This table holds band gap and ionisation energy for 6 films with (010) faces. The calculations used PBEsol+D3 as implemented in SIESTA 5.4.2. Geometries were taken from an earlier relaxation with r2SCAN.

```json
[
  {"crystal": "La3SiI5(010)", "crystal structure": "P-1", "film": "8.7 Å", "band gap (eV)": 0.56, "ionisation energy (eV)": 4.03},
  {"crystal": "LaAsTe(010)", "crystal structure": "Pnma", "film": "8.3 Å", "band gap (eV)": 0.69, "ionisation energy (eV)": 4.08},
  {"crystal": "GaIn4Sb3As2(010)", "crystal structure": "Cm", "film": "6.7 Å", "band gap (eV)": 0.31, "ionisation energy (eV)": 4.68},
  {"crystal": "Zn5HgTe6(010)", "crystal structure": "Cm", "film": "6.5 Å", "band gap (eV)": 1.68, "ionisation energy (eV)": 5.23},
  {"crystal": "Al2PN(010)", "crystal structure": "Cm", "film": "15.6 Å", "band gap (eV)": 2.24, "ionisation energy (eV)": 5.37},
  {"crystal": "Mg3ZnCd2Te6(010)", "crystal structure": "Cm", "film": "20.4 Å", "band gap (eV)": 1.72, "ionisation energy (eV)": 5.44}
]
```

Of all crystals here, Al2PN(010) has the largest band gap (2.24 eV) and GaIn4Sb3As2(010) the smallest band gap (0.31 eV). A larger band gap tends to go with a higher ionisation energy. La3SiI5(010) is an exception. Its band gap is larger than that of GaIn4Sb3As2(010) (0.56 eV against 0.31 eV), but its ionisation energy is lower (4.03 eV against 4.68 eV).